### Computed maximum atomic spin moment and band gap on the k-point mesh for crystals of space group Cm

For 13 crystals of space group Cm, the maximum atomic spin moment and band gap on the k-point mesh were calculated with PBE+U in VASP 6.6.1 and are given in the table. Gaps under 0.1 eV are given as zero.

```json
[
  {"crystal": "Mn6NiSnO12", "max. spin moment of an atom (μB)": 4.00, "gap on the k-point mesh (eV)": 0.00},
  {"crystal": "LiNi2Rh3O8", "max. spin moment of an atom (μB)": 1.79, "gap on the k-point mesh (eV)": 0.00},
  {"crystal": "MgMn3Zn4O8", "max. spin moment of an atom (μB)": 4.55, "gap on the k-point mesh (eV)": 0.29},
  {"crystal": "CsK2V8O17", "max. spin moment of an atom (μB)": 1.84, "gap on the k-point mesh (eV)": 0.78},
  {"crystal": "Zn4Co3NiO8", "max. spin moment of an atom (μB)": 2.66, "gap on the k-point mesh (eV)": 0.81},
  {"crystal": "V2CuAgO4", "max. spin moment of an atom (μB)": 1.91, "gap on the k-point mesh (eV)": 1.00},
  {"crystal": "LiGa3Ni2O8", "max. spin moment of an atom (μB)": 1.81, "gap on the k-point mesh (eV)": 1.06},
  {"crystal": "Ba5V2BiO10", "max. spin moment of an atom (μB)": 1.83, "gap on the k-point mesh (eV)": 1.21},
  {"crystal": "Ti3FeAgO8", "max. spin moment of an atom (μB)": 4.26, "gap on the k-point mesh (eV)": 1.89},
  {"crystal": "Sr3CaCo2O6", "max. spin moment of an atom (μB)": 2.56, "gap on the k-point mesh (eV)": 1.89},
  {"crystal": "Ta2FePb3O9", "max. spin moment of an atom (μB)": 3.75, "gap on the k-point mesh (eV)": 2.33},
  {"crystal": "Fe5B3O9F", "max. spin moment of an atom (μB)": 3.76, "gap on the k-point mesh (eV)": 2.59},
  {"crystal": "Ta6FePb2O18", "max. spin moment of an atom (μB)": 3.74, "gap on the k-point mesh (eV)": 3.12}
]
```

The maximum atomic spin moment ranges from 1.79 μB for LiNi2Rh3O8 to 4.55 μB for MgMn3Zn4O8. The band gap on the k-point mesh and the maximum atomic spin moment appear unrelated across these crystals. The mean maximum atomic spin moment is 1.86 μB for the 3 crystals that contain vanadium and 3.29 μB for the others. Calculations of this kind do not show whether all of these crystals can be made. Some of them exist only on paper.